Crystals of space group P-3m1: effective electron mass and band gap

Calculated values, r2SCAN+rVV10 in VASP: effective electron mass and band gap for 7 crystals of space group P-3m1, one row per crystal. Geometries: relaxed earlier with PBEsol, then kept fixed for these calculations. Mean atomic masses follow from the formulas alone.

```
crystal     electron mass (mₑ)  mean atomic mass (u)  band gap (eV)
ScIn3O6                   0.27                  48.5           1.68
LuGa2InO6                 0.30                  52.5           2.51
ScGa3O6                   0.32                  35.0           2.99
K2BaS2                    0.36                  55.9           3.14
LuGa2BiO6                 0.40                  61.9           2.05
ScAl3O6                   1.93                  22.2           4.78
SrNb2Pb3O9                0.51                  69.3           2.99
```

The effective electron mass runs from 0.27 mₑ for ScIn3O6 up to 1.93 mₑ for ScAl3O6. Crystals with a larger effective electron mass mostly have a larger band gap as well, though not in every case. LuGa2BiO6 and ScGa3O6 do not fit the trend: effective electron mass 0.40 mₑ against 0.32 mₑ, yet band gap 2.05 eV against 2.99 eV, so the band gap of LuGa2BiO6 is smaller. Replacing one element by the next in its group, ScAl3O6 1.93 mₑ, ScGa3O6 0.32 mₑ, ScIn3O6 0.27 mₑ, lowers the effective electron mass each time.